This memo reports mean nearest-neighbour distance and surface energy for 9 films with (100) faces that contain nickel. All values come from SevenNet-0 calculations in SevenNet.

```
crystal           crystal structure    film  mean nearest-neighbour distance (Å)  surface energy (J/m²)
Ti3TaAl6Ni2(100)               P2/m  20.2 Å                                 2.57                    1.4
Nb2Ni(100)                   I4/mcm   9.2 Å                                 2.54                    2.3
TaNi3(100)                     Pmmn   8.5 Å                                 2.52                    1.8
FeNi(100)                      C2/m  12.4 Å                                 2.46                    1.8
FeNi3(100)                   I4/mmm   7.1 Å                                 2.46                    2.0
NiPdSiGe(100)                Pmn2_1   5.2 Å                                 2.35                    0.9
NiSi(100)                      Pnma   7.8 Å                                 2.31                    1.7
Co2NiSi6(100)                  Immm   7.6 Å                                 2.29                    1.0
FeNiB2(100)                   I-4m2   5.9 Å                                 1.91                    2.0
```

The surface energy ranges from 0.9 J/m² for NiPdSiGe(100) up to 2.3 J/m² for Nb2Ni(100). These results do not tie the surface energy to the mean nearest-neighbour distance in any consistent way.

NiSi(100) and Co2NiSi6(100) agree closely in mean nearest-neighbour distance at 2.31 Å and 2.29 Å, but their surface energies of 1.7 J/m² and 1.0 J/m² are clearly apart. For the 3 crystals that contain silicon, the surface energy averages 1.2 J/m². The rest average 1.9 J/m².